For 8 crystals of space group Pm-3m that contain nitrogen we calculated lattice parameter a and formation energy with PET-OMat-S, using UPET, and collected the results in the table.

\begin{tabular}{lrr}
\hline
crystal & a (Å) & formation energy (eV/atom) \\
\hline
ZnIr3N & 4.0807 & 0.4798 \\
Sc3TiN4 & 4.4429 & -1.9048 \\
Lu3InN & 4.6813 & -1.0415 \\
HgIr3N & 4.1666 & 0.7202 \\
MnIr3N & 4.0858 & 0.4910 \\
Zr3AlN & 4.4574 & -0.9353 \\
TiMo3N4 & 4.3118 & -0.5256 \\
CdIr3N & 4.1506 & 0.5306 \\
\hline
\end{tabular}

Of all entries, HgIr3N has the highest formation energy (0.7202 eV/atom) and Sc3TiN4 the lowest formation energy (−1.9048 eV/atom). There is a tendency for the lattice parameter a to be smaller in crystals whose formation energy is higher. An exception appears with HgIr3N (formation energy 0.7202 eV/atom, lattice parameter a 4.1666 Å) and ZnIr3N (formation energy 0.4798 eV/atom, lattice parameter a 4.0807 Å): the crystal with the higher formation energy, HgIr3N, has the larger lattice parameter a. For the 4 crystals that contain iridium, the mean formation energy is 0.5554 eV/atom. For all other crystals it is −1.1018 eV/atom. The formation energy grows steadily along ZnIr3N 0.4798 eV/atom, CdIr3N 0.5306 eV/atom, HgIr3N 0.7202 eV/atom, where a single element is replaced by the next one down its group.